Computed defect formation energy and gap between filled and empty levels for sulfur vacancies

We calculate defect formation energy and gap between filled and empty levels for 11 sulfur vacancies with PBEsol, running VASP, and list the results below.

| crystal | crystal structure | defect | defect formation energy (eV) | gap between filled and empty levels (eV) |
|---|---|---|---|---|
| ZnS | P6_3mc | S vacancy (site 3 of 3), cell of 35 atoms | 2.09 | 2.027 |
| Zn6TeSeS4 | P3m1 | S vacancy (site 1 of 4), cell of 35 atoms | 3.81 | 0.332 |
| SiSnSe2S2 | C2 | S vacancy, +3% biaxial strain in the (001) plane, cell of 29 atoms | 1.62 | 1.513 |
| Cd2HgS3 | P3m1 | S vacancy (site 6 of 6), cell of 35 atoms | 2.69 | 0.468 |
| Be3Cd3SeS5 | P3m1 | S vacancy (site 3 of 5), cell of 35 atoms | 4.63 | 0.291 |
| CdHg4S5 | I-4m2 | S vacancy (site 3 of 3), cell of 29 atoms | 1.85 | 0.728 |
| Sn4TeS7 | – | S vacancy (site 3 of 3), sheet, cell of 35 atoms | 2.06 | 0.000 |
| Sn3Pb3Te2SeS3 | Cm | S vacancy (site 2 of 2), cell of 35 atoms | 2.01 | 0.000 |
| AlIn3S6 | R3 | S vacancy (site 1 of 2), cell of 29 atoms | 2.12 | 0.701 |
| BaNa2S2 | P-3m1 | S vacancy, cell of 29 atoms | 4.31 | 0.777 |
| GaInS2 | Pmn2_1 | S vacancy (next to 1 Ga and 2 In), cell of 31 atoms | 2.21 | 0.680 |

Mean gap between filled and empty levels: 0.111 eV for the 3 crystals that contain tellurium, 0.898 eV for all others. In this table the gap between filled and empty levels and the defect formation energy show no clear relation.